Crystals of space group Pmmm: density of states near the Fermi level and net spin moment per atom

This table lists the density of states near the Fermi level and net spin moment per atom of 12 crystals of space group Pmmm. All values were calculated with PBE in SIESTA 5.4.2. All crystal structures were first relaxed with PBEsol, and the calculations were then done on those structures.

| crystal | DOS within 0.2 eV of the Fermi level (states/eV per atom) | net moment per atom (μB) |
|---|---|---|
| Fe2PdPt | 0.630 | 1.645 |
| MnFeCoNi5 | 0.740 | 1.300 |
| FeCoCuPd | 0.797 | 1.244 |
| Mn3Al2Co3N2 | 0.820 | 0.188 |
| Mn3In2Co3N2 | 0.936 | 0.747 |
| Mn3Ga2Co3N2 | 0.938 | 0.332 |
| Mn2Ni5Pt | 0.977 | 1.184 |
| Fe2CoPt | 0.994 | 1.846 |
| Co3Pd | 1.005 | 1.394 |
| MnCoNi5Cu | 1.011 | 0.887 |
| Mn2CoNi5 | 1.100 | 1.196 |
| MnFeCoPd | 1.439 | 1.795 |

MnFeCoPd has the highest density of states near the Fermi level in the table, at 1.439 states/eV per atom. The lowest density of states near the Fermi level belongs to Fe2PdPt, at 0.630 states/eV per atom. The net spin moment per atom and the density of states near the Fermi level do not follow each other in any clear way here. Not every group series is regular. In Mn3Al2Co3N2 0.820 states/eV per atom, Mn3Ga2Co3N2 0.938 states/eV per atom, Mn3In2Co3N2 0.936 states/eV per atom, with one element moving down its group, the density of states near the Fermi level does not rise or fall steadily.